This table summarizes calculated values of formation energy, density and band gap for 10 crystals that contain yttrium. Each value comes from PBE, as implemented in ABINIT 10.8.3. It is typical of PBE to give volumes somewhat larger than measured, leading to densities that are slightly too low.

```json
[
  {"crystal": "YBe2N2Cl (P-6m2)", "formation energy (eV/atom)": -0.9676, "density (g/cm³)": 3.97, "band gap (eV)": 1.098},
  {"crystal": "YPO4 (I4_1/amd)", "formation energy (eV/atom)": -3.0074, "density (g/cm³)": 4.16, "band gap (eV)": 5.910},
  {"crystal": "YAlO3 (P6_3/mmc)", "formation energy (eV/atom)": -3.2085, "density (g/cm³)": 4.53, "band gap (eV)": 3.583},
  {"crystal": "YAlGa4N6 (Cm)", "formation energy (eV/atom)": -0.7539, "density (g/cm³)": 5.30, "band gap (eV)": 2.018},
  {"crystal": "YN (NiAs type)", "formation energy (eV/atom)": -1.3662, "density (g/cm³)": 5.64, "band gap (eV)": 0.266},
  {"crystal": "YN (WC type)", "formation energy (eV/atom)": -1.2488, "density (g/cm³)": 5.73, "band gap (eV)": 0.000},
  {"crystal": "Y3Cu2Au (P-3m1)", "formation energy (eV/atom)": -0.4636, "density (g/cm³)": 7.44, "band gap (eV)": 0.000},
  {"crystal": "YIn3N4 (Cmmm)", "formation energy (eV/atom)": -0.1876, "density (g/cm³)": 7.53, "band gap (eV)": 0.000},
  {"crystal": "YCd3 (Fm-3m)", "formation energy (eV/atom)": -0.2826, "density (g/cm³)": 7.59, "band gap (eV)": 0.000},
  {"crystal": "YAg3 (Fm-3m)", "formation energy (eV/atom)": -0.2375, "density (g/cm³)": 8.23, "band gap (eV)": 0.000}
]
```

Crystals with a larger band gap tend to have a lower density. Among the departures from this tendency is YAlO3. Its band gap of 3.583 eV exceeds the 1.098 eV of YBe2N2Cl, whereas its density (4.53 g/cm³) is higher than the 3.97 g/cm³ found for YBe2N2Cl.